### Results: work function, surface energy and density of states near the Fermi level of films with (10-10) faces

For 17 films with (10-10) faces, the work function, surface energy and density of states near the Fermi level were computed with PBEsol using Quantum ESPRESSO, and the results are collected in the following table.

| crystal | crystal structure | film | work function (eV) | surface energy (J/m²) | DOS within 0.2 eV of the Fermi level (states/eV per atom) |
|---|---|---|---|---|---|
| FeSb(10-10) | NiAs type | 6.8 Å | 4.7 | 1.407 | 1.6 |
| Sc2In(10-10) | P6_3/mmc | 4.3 Å | 3.6 | 1.453 | 1.5 |
| Sc2Al(10-10) | P6_3/mmc | 4.2 Å | 3.5 | 1.593 | 1.4 |
| Ir(10-10) | hcp | 9.4 Å | 5.7 | 2.631 | 1.1 |
| ZrOs2(10-10) | P6_3/mmc | 13.4 Å | 4.0 | 3.066 | 1.1 |
| NbW2(10-10) | P-3m1 | 3.9 Å | 4.5 | 3.557 | 1.0 |
| In3Ni2(10-10) | P-3m1 | 3.8 Å | 4.3 | 1.411 | 0.9 |
| Nb2N(10-10) | P-31m | 9.1 Å | 3.8 | 3.003 | 0.7 |
| MnNiTe2(10-10) | P-3m1 | 3.5 Å | 4.6 | 0.568 | 0.7 |
| CoCuSn2(10-10) | P-3m1 | 13.8 Å | 4.3 | 1.242 | 0.7 |
| Ta2C(10-10) | CdI2 type | 10.7 Å | 3.7 | 3.949 | 0.7 |
| Zr2NbN3(10-10) | P-3m1 | 5.5 Å | 3.8 | 2.657 | 0.7 |
| Pb(10-10) | hcp | 14.9 Å | 3.8 | 0.364 | 0.5 |
| LiAuSn2(10-10) | P-3m1 | 3.8 Å | 4.3 | 0.623 | 0.5 |
| MgAg(10-10) | R-3m | 4.3 Å | 3.8 | 0.912 | 0.5 |
| HfN(10-10) | NiAs type | 8.1 Å | 3.9 | 2.398 | 0.3 |
| Ta2NbN3(10-10) | P-62m | 18.0 Å | 4.7 | 3.534 | 0.3 |

Of the crystals listed, Ir(10-10) has the largest work function, 5.7 eV, and Sc2Al(10-10) has the smallest work function, 3.5 eV. Within this set, the work function cannot be inferred from the surface energy in any clear way. For Ir(10-10) and Zr2NbN3(10-10), the surface energies agree closely (2.631 J/m² and 2.657 J/m²), while the work function is 5.7 eV for the first and 3.8 eV for the second.